### Point defects in crystals that contain germanium: maximum gap near the Fermi level and defect formation energy

SIESTA calculations at the PBEsol level provide the maximum gap near the Fermi level and defect formation energy listed here for 10 point defects in crystals that contain germanium.

```
crystal    crystal structure                                             defect  max. gap near the Fermi level (eV)  defect formation energy (eV)
TiGeO4                 F-43m                Ti-on-Ge antisite, cell of 24 atoms                                 3.8                        -5.029
GeS2                   I-42d                  Li interstitial, cell of 31 atoms                                 2.1                        -0.892
Ge2SeS                    Cm                 S-on-Se antisite, cell of 36 atoms                                 0.3                        -0.191
Ge3N4                 P6_3/m                   H interstitial, cell of 29 atoms                                 2.1                         1.828
SiGeO4                  P2_1          O vacancy (site 1 of 4), cell of 23 atoms                                 4.4                         3.748
GeSn3O8                 Pmmm          O vacancy (site 1 of 4), cell of 23 atoms                                 0.5                         3.894
Hf3GeO8                P-4m2  Ge-on-Hf antisite (site 1 of 2), cell of 24 atoms                                 4.7                         5.535
Zr2SiGeO8                I-4         O vacancy (next to 1 Si), cell of 23 atoms                                 2.0                         5.868
SiGe3N4O2                 P1         Ge vacancy (site 1 of 3), cell of 29 atoms                                 2.1                         9.546
GeSnO4                Pmn2_1                       Ge vacancy, cell of 23 atoms                                 0.9                        11.098
```

There is no clear link between defect formation energy and maximum gap near the Fermi level among these crystals. The defects are neutral, and their energies are for atoms exchanged with the pure elements.